### Table of layer spacing, energy above the bulk and band gap for sheets that contain iodine

Each of the 8 sheets that contain iodine in the table has its layer spacing, energy above the bulk and band gap from a calculation with r2SCAN+rVV10, run in VASP.

```
crystal,form,layer spacing (Å),energy above the bulk (J/m²),band gap (eV)
PbIBr,2 layers,6.73,0.18,2.9
CdI2,3 layers,6.95,0.20,2.8
GeI2,3 layers,6.91,0.22,2.3
YCI,2 layers,10.50,0.24,0.0
ZrI2,2 layers,7.55,0.24,0.4
PbIF,2 layers,9.11,0.25,2.5
ZrIN,2 layers,10.56,0.27,1.0
MoPI,2 layers,6.38,0.96,0.0
```

There is a tendency for the band gap to be smaller in crystals whose energy above the bulk is higher. ZrIN and YCI go against the tendency. With 0.27 J/m² against 0.24 J/m², the energy above the bulk of ZrIN is higher, while its band gap, 1.0 eV, is larger than that of YCI, 0.0 eV.